Calculated band gaps of crystals that contain phosphorus

For 9 crystals that contain phosphorus, the table lists band gaps as calculated at the HSE06@PBE level in GPAW 26.7.0. All structures used here had first been relaxed with r2SCAN. The mean atomic mass column comes from the formula alone, not from the calculations.

| crystal | structure | band gap (eV) | mean atomic mass (u) |
|---|---|---|---|
| Al5P4N | Imm2 | 1.29 | 27.28 |
| Cs3P2Br9 | P-3m1 | 2.35 | 84.27 |
| Ba3BPO7 | P6_3mc | 5.11 | 47.15 |
| K4CdP2 | R-3m | 1.46 | 47.25 |
| Ga2InP3 | P3m1 | 1.76 | 57.86 |
| Al5SbAs5P | Cm | 0.58 | 55.19 |
| Na3P | P6_3/mmc | 1.15 | 24.99 |
| Ag3SiP7 | P2_1/m | 1.02 | 51.68 |
| K4BeAsP | R3m | 1.65 | 38.76 |

Ba3BPO7 has the largest band gap in the table, at 5.11 eV, and Al5SbAs5P the smallest, at 0.58 eV. For these crystals, band gap and mean atomic mass appear unrelated.